This data set holds 8 crystals of space group C2/m with their transverse speed of sound and Poisson's ratio, all calculated with PBEsol using the unnamed plane-wave code.

| crystal | transverse speed of sound (km/s) | Poisson's ratio |
|---|---|---|
| V2NiS4 | 3.78 | 0.2568 |
| Al2NiS4 | 3.50 | 0.2925 |
| W6Mo | 2.90 | 0.2928 |
| ScGa4In3O12 | 3.51 | 0.3197 |
| Nb2Mo3 | 3.15 | 0.3225 |
| Ni2Pt2W | 2.57 | 0.3235 |
| TaAg5 | 1.96 | 0.3528 |
| Al2GaCu3S6 | 2.48 | 0.3679 |

Where the transverse speed of sound was higher, the Poisson's ratio was mostly lower. Not every pair followed it. ScGa4In3O12 had a higher transverse speed of sound than Al2NiS4 (3.51 km/s against 3.50 km/s), but a Poisson's ratio of 0.3197, which was higher than the 0.2925 of Al2NiS4. Al2GaCu3S6 came out with the highest Poisson's ratio (0.3679), while V2NiS4 had the lowest (0.2568). The mean Poisson's ratio was 0.2909 for the 3 crystals that contain nickel and 0.3311 for the rest.